Overview of crystals that contain nitrogen with calculated band gaps

The table lists the band gaps of 8 crystals that contain nitrogen, calculated with AM05 in Elk. The crystal structures come from a prior relaxation with PBEsol. The formula alone fixes the mean atomic mass, so this column is not a calculated result.

```
crystal  structure  band gap (eV)  mean atomic mass (u)
AlN       wurtzite          4.184                 20.49
GaAlN2        R-3m          2.334                 31.18
YScGaN3       P3m1          0.719                 40.93
InAlN2       P-4m2          1.174                 42.45
Sc3InN       Pm-3m          0.000                 52.74
MoN        WC type          0.000                 54.98
MgPbN2        R-3m          0.242                 64.88
LaN      rock salt          0.000                 76.46
```

- Among the 3 crystals that contain aluminium, the mean band gap is 2.564 eV, against 0.192 eV for all other entries.
- In general, the band gap falls as the mean atomic mass rises, although not in every case.
- The tendency does not hold between MgPbN2 and Sc3InN: the mean atomic mass is 64.88 u for MgPbN2 and 52.74 u for Sc3InN, but the band gap is 0.242 eV for MgPbN2 and 0.000 eV for Sc3InN, so MgPbN2 has the larger band gap.